The table lists density and mean nearest-neighbour distance for 8 crystals of space group Amm2. All values were calculated with r2SCAN in VASP.

| crystal | density (g/cm³) | mean nearest-neighbour distance (Å) |
|---|---|---|
| B4BiP3 | 5.255 | 2.00 |
| La2Ag3Pt3 | 11.541 | 2.87 |
| In2Cu3Bi | 8.860 | 2.64 |
| ZnCd3Se4 | 5.469 | 2.56 |
| TaAlRu | 11.119 | 2.61 |
| HfTi3Si8 | 5.139 | 2.50 |
| Ga4SbP3 | 4.605 | 2.40 |
| AlAgSe2 | 4.861 | 2.43 |

La2Ag3Pt3 has the largest mean nearest-neighbour distance in the table, at 2.87 Å. B4BiP3 has the smallest, at 2.00 Å. Sorting by the mean nearest-neighbour distance roughly sorts the crystals by the density as well, in the same direction. One exception involves AlAgSe2 and B4BiP3. Of the two, AlAgSe2 has the larger mean nearest-neighbour distance, 2.43 Å to 2.00 Å. Its density, at 4.861 g/cm³, is lower than the 5.255 g/cm³ of B4BiP3.